Young's modulus, Poisson's ratio, longitudinal speed of sound and elastic constant C44 for a set of crystals of two elements

Calculations with WC in SIESTA gave the Young's modulus, Poisson's ratio, longitudinal speed of sound and elastic constant C44 of 7 crystals of two elements, which are collected in this table.

| crystal | Young's modulus (GPa) | Poisson's ratio | longitudinal speed of sound (km/s) | C44 (GPa) |
|---|---|---|---|---|
| CdS (wurtzite) | 46.43 | 0.389 | 4.328 | 15 |
| VH2 (fluorite) | 257.38 | 0.280 | 8.246 | 107 |
| CuAu3 (Cu3Au type) | 127.99 | 0.388 | 3.833 | 71 |
| CuO (P4_2/mmc) | 52.02 | 0.449 | 5.602 | 3 |
| Ga2Pt (antifluorite) | 53.51 | 0.425 | 3.697 | 21 |
| NbAs (I4_1md) | 227.00 | 0.275 | 5.993 | 83 |
| Mg2Ge (antifluorite) | 107.58 | 0.175 | 6.138 | 45 |

In most cases, a higher Young's modulus went with a higher elastic constant C44. The tendency did not hold for CuO and CdS. CuO had a Young's modulus of 52.02 GPa and an elastic constant C44 of 3 GPa, while CdS had 46.43 GPa and 15 GPa, so the higher Young's modulus came with the lower elastic constant C44. The Young's modulus ranged from 46.43 GPa for CdS to 257.38 GPa for VH2.